### Calculated minimum direct gap, surface energy and electron affinity, films that contain sulfur

11 films that contain sulfur, each with its minimum direct gap, surface energy and electron affinity. The numbers come from my PBE calculations in VASP.

| crystal | crystal structure | film | minimum direct gap (eV) | surface energy (J/m²) | electron affinity (eV) |
|---|---|---|---|---|---|
| ZnS(11-20) | wurtzite | 5.8 Å | 2.73 | 0.40 | 3.500 |
| ZnBe3TeSe2S(010) | Cm | 3.8 Å | 2.03 | 0.59 | 3.755 |
| Zn2CdSe2S(010) | Cm | 6.1 Å | 1.81 | 0.33 | 3.939 |
| Na2S(010) | Pnma | 10.8 Å | 1.81 | 0.42 | 2.306 |
| Sn2SeS(11-20) | R-3m | 4.2 Å | 1.51 | 0.10 | 3.533 |
| Ge2TeS(010) | Cm | 10.1 Å | 1.00 | 0.25 | 4.106 |
| PdSeS(100) | Pca2_1 | 5.8 Å | 0.96 | 0.21 | 4.654 |
| Ba2ScTaS6(11-20) | R-3 | 10.6 Å | 0.95 | 0.44 | 4.874 |
| GeSnTeS(010) | Cm | 6.3 Å | 0.93 | 0.29 | 4.127 |
| Nb2S5(100) | C2 | 19.5 Å | 0.76 | 0.12 | 5.628 |
| PbS(10-10) | P6_3mc | 14.2 Å | 0.65 | 0.27 | 4.190 |

Crystals with a larger electron affinity mostly have a smaller minimum direct gap. One exception: PdSeS(100) has a larger electron affinity than GeSnTeS(010), 4.654 eV against 4.127 eV, but its minimum direct gap is larger, 0.96 eV against 0.93 eV. The electron affinity hardly differs between ZnS(11-20) (3.500 eV) and Sn2SeS(11-20) (3.533 eV). The minimum direct gap does: 2.73 eV against 1.51 eV.